**Crystals that contain lanthanum: calculated mean nearest-neighbour distance, minimum direct gap and minimum optical phonon frequency**

Here we compare 6 crystals that contain lanthanum in terms of their mean nearest-neighbour distance, minimum direct gap and minimum optical phonon frequency. The values were computed with AM05, using SIESTA.

| crystal | structure | mean nearest-neighbour distance (Å) | minimum direct gap (eV) | min. optical phonon at Γ (cm⁻¹) |
|---|---|---|---|---|
| Li3LaAsP | P3m1 | 2.6582 | 0.8 | 105.1 |
| KLaBrN | R3m | 2.7911 | 2.7 | 71.4 |
| Ba2LaNbO6 | C2/m | 2.1777 | 3.2 | 62.5 |
| LaAgSO | P4/nmm | 2.5141 | 1.4 | 48.7 |
| NaCaLaCl6 | P312 | 2.7615 | 4.4 | 29.8 |
| NaCaLaBr6 | P312 | 2.9139 | 3.7 | 20.8 |

- In this set, no crystal exceeds NaCaLaCl6 in minimum direct gap (4.4 eV), and none falls below Li3LaAsP (0.8 eV).
- On the whole, the minimum direct gap is smaller in crystals whose minimum optical phonon frequency is higher, although not in every case.
- One exception is KLaBrN: its minimum optical phonon frequency of 71.4 cm⁻¹ is higher than that of LaAgSO (48.7 cm⁻¹), but its minimum direct gap, 2.7 eV, is larger than the 1.4 eV of LaAgSO.

It should be kept in mind that some of these crystals exist only on paper. The calculations do not show whether each of them can actually be made.